Calculations with vdW-DF3-opt1, run in Quantum ESPRESSO 7.5, supply the volume per atom and density of the 14 crystals of three elements in the table. We derive the mean atomic mass from the formula rather than from the calculations.

| crystal | structure | volume per atom (Å³) | density (g/cm³) | mean atomic mass (u) |
|---|---|---|---|---|
| B2AsP | Cm | 12.7 | 4.176 | 31.88 |
| Cd2HgTe3 | P3m1 | 34.7 | 6.443 | 134.70 |
| AlAgSe2 | P-4m2 | 24.3 | 4.997 | 73.20 |
| Cu8Se3O | F-43m | 20.1 | 5.234 | 63.44 |
| Ta2PdO6 | Cmmm | 11.9 | 8.747 | 62.70 |
| Ta2PdO6 | P4_2/mnm | 12.0 | 8.699 | 62.70 |
| Al3CoNi2 | P-3m1 | 11.7 | 6.086 | 42.88 |
| SrPbO2 | P4mm | 17.5 | 7.769 | 81.70 |
| Sc2GeTe4 | I-4m2 | 28.3 | 5.633 | 96.13 |
| SrCd2O3 | Cmmm | 16.0 | 6.242 | 60.07 |
| NiPdSn | I4/mmm | 15.9 | 9.856 | 94.61 |
| ZrTaV4 | F-43m | 15.3 | 8.627 | 79.32 |
| Sb2TeSe2 | R3m | 28.3 | 6.206 | 105.81 |
| Al3Ni2Rh | P-3m1 | 12.5 | 6.694 | 50.21 |

On the whole, the mean atomic mass grows with the volume per atom: where the volume per atom is larger, the mean atomic mass is mostly higher too. Compare B2AsP with Ta2PdO6 (Cmmm): the volume per atom of B2AsP, 12.7 Å³, exceeds that of Ta2PdO6 (Cmmm), 11.9 Å³, yet the mean atomic mass of B2AsP, 31.88 u, is lower than the 62.70 u of Ta2PdO6 (Cmmm). At the top of the range in volume per atom stands Cd2HgTe3 with 34.7 Å³. At the bottom stands Al3CoNi2 with 11.7 Å³. The 3 crystals that contain tellurium have a mean volume per atom of 30.4 Å³, the others one of 15.4 Å³.